**Density, mean nearest-neighbour distance and formation energy of crystals that contain palladium**

The following density, mean nearest-neighbour distance and formation energy values were obtained from UPET calculations with PET-OMat-S. The set comprised 11 crystals that contain palladium. Unlike the other columns, the mean atomic mass came directly from the composition.

| crystal | density (g/cm³) | mean atomic mass (u) | mean nearest-neighbour distance (Å) | formation energy (eV/atom) |
|---|---|---|---|---|
| FePdB2 (Imma) | 8.27 | 45.97 | 2.001 | -0.089 |
| Mg2ZnPd (Heusler) | 5.43 | 55.10 | 2.797 | -0.417 |
| NiPdSi2 (P4mm) | 7.05 | 55.32 | 2.384 | -0.434 |
| CoPd3Si4 (Pm) | 7.18 | 61.32 | 2.376 | -0.513 |
| MnCoNi5Pd (Pmm2) | 9.18 | 64.22 | 2.514 | -0.018 |
| Ni4Pd3Si (Pm) | 9.57 | 72.76 | 2.428 | -0.163 |
| NiPdGe2 (Pmc2_1) | 8.53 | 77.59 | 2.426 | -0.357 |
| MnFePd2 (P4/mmm) | 9.33 | 80.91 | 2.696 | -0.098 |
| SrPd2As2 (I4/mmm) | 7.33 | 90.06 | 2.736 | -0.761 |
| CoNiPd4 (P4/nmm) | 10.79 | 90.55 | 2.611 | -0.004 |
| PdPtGe (I-4m2) | 12.18 | 124.71 | 2.555 | -0.435 |

In most cases, the crystals with the higher density also showed the higher mean atomic mass. Against the tendency, MnCoNi5Pd shows a higher density than SrPd2As2 (9.18 g/cm³ vs. 7.33 g/cm³), while its mean atomic mass is lower (64.22 u vs. 90.06 u). Volumes per atom were 20.400 Å³ for SrPd2As2 and 11.623 Å³ for MnCoNi5Pd. Because density is mean atomic mass divided by volume per atom, this extra room made SrPd2As2 the less dense crystal despite its heavier atoms. The density ranged from 5.43 g/cm³ for Mg2ZnPd to 12.18 g/cm³ for PdPtGe.